We calculated the maximum shift of a host atom, outward shift of the neighbours, maximum atomic spin moment and gap between filled and empty levels of 13 point defects in crystals that contain chlorine. The method was r2SCAN. The calculations ran in VASP 6.6.1.

```
crystal    crystal structure                                               defect  max. shift of a host atom (Å)  mean outward shift of neighbours (Å)  max. spin moment of an atom (μB)  gap between filled and empty levels (eV)
Ba2TlPCl2              P-6m2                  Tl-on-Ba antisite, cell of 24 atoms                          1.649                                  0.20                             0.092                                     0.398
KCl                rock salt                          K vacancy, cell of 31 atoms                          0.109                                  0.11                             0.094                                     0.000
ZnSiCl6                  R-3                         Zn vacancy, cell of 31 atoms                          0.117                                  0.09                             0.127                                     0.000
CsRbPdCl6              F-43m                         Rb vacancy, cell of 35 atoms                          0.080                                  0.07                             0.040                                     0.000
K2BrCl                P4/mmm                         Cl vacancy, cell of 31 atoms                          0.058                                  0.06                             0.011                                     0.508
K5ICl4                  R-3m           Cl vacancy (site 1 of 2), cell of 29 atoms                          0.042                                  0.04                             0.010                                     0.513
CsCl               rock salt                         Cl vacancy, cell of 31 atoms                          0.031                                  0.03                             0.014                                     0.537
KNaCl2                P4/mmm  Cl vacancy (next to 4 K and 2 Na), cell of 31 atoms                          0.160                                  0.00                             0.013                                     0.549
Li6VCl8                Fm-3m           Cl vacancy (6-fold site), cell of 29 atoms                          0.032                                 −0.01                             2.643                                     0.552
SbTeCl                     –           Te-on-Cl antisite, sheet, cell of 36 atoms                          0.165                                 −0.01                             0.220                                     0.000
Li3ClO                 Pm-3m                         Cl vacancy, cell of 39 atoms                          0.014                                 −0.01                             0.016                                     0.665
AlCl3                      –                  Cl vacancy, sheet, cell of 31 atoms                          0.247                                 −0.02                             0.092                                     1.825
LaCl3                 P6_3/m                         Cl vacancy, cell of 23 atoms                          0.143                                 −0.04                             0.154                                     0.557
```

As a rule, a larger gap between filled and empty levels goes with a smaller outward shift of the neighbours in this table. An exception is the Cl vacancy in K5ICl4. Its gap between filled and empty levels of 0.513 eV is larger than the 0.000 eV of the Te-on-Cl antisite in SbTeCl. Its outward shift of the neighbours of 0.04 Å is larger than the −0.01 Å of the Te-on-Cl antisite in SbTeCl. No crystal in the table has an outward shift of the neighbours above that of the Tl-on-Ba antisite in Ba2TlPCl2, which is 0.20 Å. No crystal has one below that of the Cl vacancy in LaCl3, which is −0.04 Å.